Crystals that contain selenium and their shear modulus, elastic constant C12 and formation energy

We calculated the shear modulus, elastic constant C12 and formation energy of 11 crystals that contain selenium with PBE+D3(BJ), using Quantum ESPRESSO 7.5, and collected the results in the table.

```json
[
  {"crystal": "Cs2HgSe", "structure": "Heusler", "shear modulus (GPa)": 8.0, "C12 (GPa)": 12, "formation energy (eV/atom)": -0.8010},
  {"crystal": "In2TeSe", "structure": "R3m", "shear modulus (GPa)": 14.5, "C12 (GPa)": 17, "formation energy (eV/atom)": -0.3575},
  {"crystal": "GaInSe2", "structure": "R3m", "shear modulus (GPa)": 17.8, "C12 (GPa)": 22, "formation energy (eV/atom)": -0.4937},
  {"crystal": "In2SeS", "structure": "R3m", "shear modulus (GPa)": 15.7, "C12 (GPa)": 23, "formation energy (eV/atom)": -0.5336},
  {"crystal": "In4SeS3", "structure": "P3m1", "shear modulus (GPa)": 15.6, "C12 (GPa)": 23, "formation energy (eV/atom)": -0.5648},
  {"crystal": "Al2SeS", "structure": "R3m", "shear modulus (GPa)": 19.8, "C12 (GPa)": 27, "formation energy (eV/atom)": -0.7802},
  {"crystal": "Al4SeS3", "structure": "P3m1", "shear modulus (GPa)": 20.3, "C12 (GPa)": 28, "formation energy (eV/atom)": -0.8526},
  {"crystal": "SnSe2", "structure": "CdI2 type", "shear modulus (GPa)": 19.2, "C12 (GPa)": 29, "formation energy (eV/atom)": -0.3662},
  {"crystal": "P2Se3", "structure": "R-3m", "shear modulus (GPa)": 33.4, "C12 (GPa)": 30, "formation energy (eV/atom)": 0.0203},
  {"crystal": "Sn3Se4S2", "structure": "R3", "shear modulus (GPa)": 20.9, "C12 (GPa)": 30, "formation energy (eV/atom)": -0.4150},
  {"crystal": "SnSeS", "structure": "P3m1", "shear modulus (GPa)": 21.5, "C12 (GPa)": 31, "formation energy (eV/atom)": -0.4411}
]
```

Compare the shear modulus and elastic constant C12 columns: a higher shear modulus tends to go with a higher elastic constant C12. Not every pair follows this. For GaInSe2 and In4SeS3 the shear modulus is 17.8 GPa and 15.6 GPa, and the elastic constant C12 is 22 GPa and 23 GPa, so GaInSe2 has the higher shear modulus but the lower elastic constant C12. P2Se3 has the highest shear modulus, 33.4 GPa, and Cs2HgSe the lowest, 8.0 GPa.